Table of crystals of space group Cm with volume per atom and maximum zone-centre phonon frequency without LO shift

Below are 12 crystals of space group Cm. The columns give their volume per atom and maximum zone-centre phonon frequency without LO shift. These values come from PET-OMat-S+D3(BJ) calculations in UPET. The mean atomic mass does not come from the calculations. The formula fixes it.

| crystal | volume per atom (Å³) | mean atomic mass (u) | max. phonon at Γ, no LO shift (cm⁻¹) |
|---|---|---|---|
| Ga3Te2Se | 28.24 | 90.6 | 282 |
| Ga2TeSe | 27.30 | 86.5 | 287 |
| ScZnCuSe3 | 23.38 | 68.5 | 294 |
| Hf2SnSe3S3 | 23.49 | 89.9 | 308 |
| AlGaInSb3 | 30.91 | 96.1 | 321 |
| In3AsP2 | 26.54 | 80.2 | 322 |
| Hf3SeS5 | 22.08 | 86.1 | 329 |
| Mo4TeSe7 | 20.38 | 88.7 | 345 |
| ZnAlCuSe3 | 21.79 | 65.5 | 384 |
| SiGe5P6 | 19.32 | 48.1 | 472 |
| In4BSb2P3 | 25.08 | 80.7 | 647 |
| YSc2Ga3N6 | 11.12 | 39.3 | 683 |

Crystals with a higher maximum zone-centre phonon frequency without LO shift mostly have a smaller volume per atom. This is a tendency, not a strict rule. In3AsP2 and ScZnCuSe3 go against this tendency. In3AsP2 has the higher maximum zone-centre phonon frequency without LO shift, 322 cm⁻¹ against 294 cm⁻¹. Yet its volume per atom is larger, 26.54 Å³ against 23.38 Å³.

In4BSb2P3 and Hf3SeS5 are also an exception. In4BSb2P3 has the higher maximum zone-centre phonon frequency without LO shift, with 647 cm⁻¹ against 329 cm⁻¹. Yet its volume per atom is larger, with 25.08 Å³ against 22.08 Å³. Consider the 7 crystals that contain selenium. On average their maximum zone-centre phonon frequency without LO shift is 318 cm⁻¹. The other crystals average 489 cm⁻¹. The maximum zone-centre phonon frequency without LO shift ranges from 282 cm⁻¹ to 683 cm⁻¹. The low end is Ga3Te2Se. The high end is YSc2Ga3N6.

Not all of these crystals are known to be makeable. Calculations like these cannot decide that. Some exist only on paper.